**Calculated volume per atom and formation energy of crystals that contain zirconium**

This table reports calculated volume per atom and formation energy for 7 crystals that contain zirconium. The calculations were made with PBE+D3(BJ) in GPAW.

| crystal | structure | volume per atom (Å³) | formation energy (eV/atom) |
|---|---|---|---|
| ZrHfO4 | P-3m1 | 14.1 | -3.250 |
| ZrNb4TeSe9 | P3m1 | 21.6 | -0.878 |
| ZrHfSnSe6 | P3m1 | 24.8 | -1.017 |
| ZrS2 | P6_3/mmc | 21.5 | -1.501 |
| ZrVAs2Cl2 | Pm | 20.9 | -0.755 |
| Zr3TaTe8 | P2/m | 27.2 | -0.746 |
| Zr2BrN2Cl | Pmm2 | 20.4 | -1.845 |

At 27.2 Å³, the volume per atom of Zr3TaTe8 is the largest in the set. The smallest volume per atom belongs to ZrHfO4, with 14.1 Å³. Crystals with a larger volume per atom mostly have a higher formation energy as well. The tendency does not hold for ZrHfSnSe6 and ZrVAs2Cl2. The volume per atom is 24.8 Å³ for ZrHfSnSe6 and 20.9 Å³ for ZrVAs2Cl2, so it is larger for ZrHfSnSe6, whereas the formation energy of ZrHfSnSe6 (-1.017 eV/atom) is lower than that of ZrVAs2Cl2 (-0.755 eV/atom).